Calculations with PBE+rVV10L in VASP 6.6.1 give the densities of states near the Fermi level for the 11 crystals that contain sulfur in the table below. Before these calculations, the structures were relaxed with a different method, PBE+D3(BJ). The mean atomic mass column is read off the formula of each crystal and was not calculated.

<table>
<tr><th>crystal</th><th>DOS within 0.2 eV of the Fermi level (states/eV per atom)</th><th>mean atomic mass (u)</th></tr>
<tr><td>NaGaS2 (P-6m2)</td><td>0.61</td><td>39.21</td></tr>
<tr><td>TiSnS4 (C2/m)</td><td>0.17</td><td>49.14</td></tr>
<tr><td>VSnSeS3 (P3m1)</td><td>0.26</td><td>57.47</td></tr>
<tr><td>VMoSe2S2 (P-6m2)</td><td>0.43</td><td>61.49</td></tr>
<tr><td>NbWS4 (Cm)</td><td>0.45</td><td>67.50</td></tr>
<tr><td>NbInSe2S2 (Pm)</td><td>0.26</td><td>71.63</td></tr>
<tr><td>TaMoSeS3 (P3m1)</td><td>0.41</td><td>75.34</td></tr>
<tr><td>TaPtS4 (P2/m)</td><td>0.59</td><td>84.05</td></tr>
<tr><td>TaWSeS3 (P3m1)</td><td>0.41</td><td>89.99</td></tr>
<tr><td>TaReSeS3 (P3m1)</td><td>0.69</td><td>90.39</td></tr>
<tr><td>ReMoTe2S2 (P-6m2)</td><td>0.36</td><td>100.25</td></tr>
</table>

Of all the crystals in the table, TaReSeS3 has the highest density of states near the Fermi level, 0.69 states/eV per atom, and TiSnS4 the lowest, 0.17 states/eV per atom. In this table, the mean atomic mass and the density of states near the Fermi level show no clear relation to each other. Although TaWSeS3 and TaReSeS3 are nearly equal in mean atomic mass, at 89.99 u and 90.39 u, they differ clearly in density of states near the Fermi level, at 0.41 states/eV per atom and 0.69 states/eV per atom.